## Calculated volume per atom, density and density of states near the Fermi level of crystals of three elements

The table below lists the volume per atom, density and density of states near the Fermi level of 9 crystals of three elements, as calculated with PBEsol in GPAW 26.7.0. The mean atomic mass did not come from the calculations. It was obtained directly from the formula of each crystal.

| crystal | structure | volume per atom (Å³) | density (g/cm³) | DOS within 0.2 eV of the Fermi level (states/eV per atom) | mean atomic mass (u) |
|---|---|---|---|---|---|
| TiWN | P4/nmm | 11.73 | 11.6 | 0.81 | 81.90 |
| CoCu2Sn | Heusler | 13.28 | 9.5 | 0.79 | 76.18 |
| Ni2CuSn | R3m | 12.85 | 9.7 | 0.49 | 74.91 |
| AsTe3H | R-3 | 22.58 | 6.7 | 0.46 | 91.75 |
| In4Cu3Au | P2/m | 19.19 | 9.2 | 0.41 | 105.86 |
| KLaSi4 | Pmmm | 24.39 | 3.3 | 0.33 | 48.39 |
| Al2Ga5Ge | P3m1 | 21.95 | 4.5 | 0.29 | 59.40 |
| TiNbGa6 | C2/m | 15.42 | 7.5 | 0.27 | 69.89 |
| SrPbS3 | R3m | 23.70 | 5.5 | 0.27 | 78.20 |

No crystal in the table exceeded TiWN in density (11.6 g/cm³), and none fell below KLaSi4 (3.3 g/cm³). The table showed a tendency for the density to be lower in crystals where the volume per atom was larger. One exception was AsTe3H, whose volume per atom of 22.58 Å³ was larger than the 21.95 Å³ of Al2Ga5Ge, while its density, 6.7 g/cm³, was higher than that of Al2Ga5Ge, 4.5 g/cm³. The larger volume per atom of AsTe3H did not make it less dense than Al2Ga5Ge, because its mean atomic mass of 91.75 u exceeded the 59.40 u of Al2Ga5Ge by enough to outweigh the extra volume. Averaged over the 3 crystals that contain copper, the density was 9.5 g/cm³, and over the remaining ones 6.5 g/cm³.